The table below lists the density and mean nearest-neighbour distance of 8 crystals of space group P-3m1 that contain nickel, calculated with PET-OMat-S in UPET 0.3.1. Mean atomic masses were not computed in this study but derived from the formulas.

```json
[
  {"crystal": "Ni2RuSi6", "mean atomic mass (u)": 43, "density (g/cm³)": 5.1, "mean nearest-neighbour distance (Å)": 2.3680},
  {"crystal": "NiRu2Si6", "mean atomic mass (u)": 48, "density (g/cm³)": 5.4, "mean nearest-neighbour distance (Å)": 2.4116},
  {"crystal": "Al3CoNi2", "mean atomic mass (u)": 43, "density (g/cm³)": 6.0, "mean nearest-neighbour distance (Å)": 2.4732},
  {"crystal": "Fe2Ni3", "mean atomic mass (u)": 58, "density (g/cm³)": 8.6, "mean nearest-neighbour distance (Å)": 2.4932},
  {"crystal": "NiCuSn2", "mean atomic mass (u)": 90, "density (g/cm³)": 8.2, "mean nearest-neighbour distance (Å)": 2.5833},
  {"crystal": "ZnNiSb2", "mean atomic mass (u)": 92, "density (g/cm³)": 7.5, "mean nearest-neighbour distance (Å)": 2.6207},
  {"crystal": "NiAuSn2", "mean atomic mass (u)": 123, "density (g/cm³)": 10.2, "mean nearest-neighbour distance (Å)": 2.6529},
  {"crystal": "NiAgSn2", "mean atomic mass (u)": 101, "density (g/cm³)": 8.2, "mean nearest-neighbour distance (Å)": 2.6569}
]
```

At the two ends of the mean nearest-neighbour distance range stand NiAgSn2, at the top with 2.6569 Å, and Ni2RuSi6, at the bottom with 2.3680 Å. Crystals with a larger mean nearest-neighbour distance tend to have a higher mean atomic mass as well, though not without exceptions. Compare Al3CoNi2 and NiRu2Si6. The mean nearest-neighbour distance of Al3CoNi2 (2.4732 Å) is larger than that of NiRu2Si6 (2.4116 Å), but the mean atomic mass of Al3CoNi2 (43 u) is lower than that of NiRu2Si6 (48 u). Along NiCuSn2 2.5833 Å, NiAgSn2 2.6569 Å, NiAuSn2 2.6529 Å, where one element moves down its group, the mean nearest-neighbour distance does not change in one direction.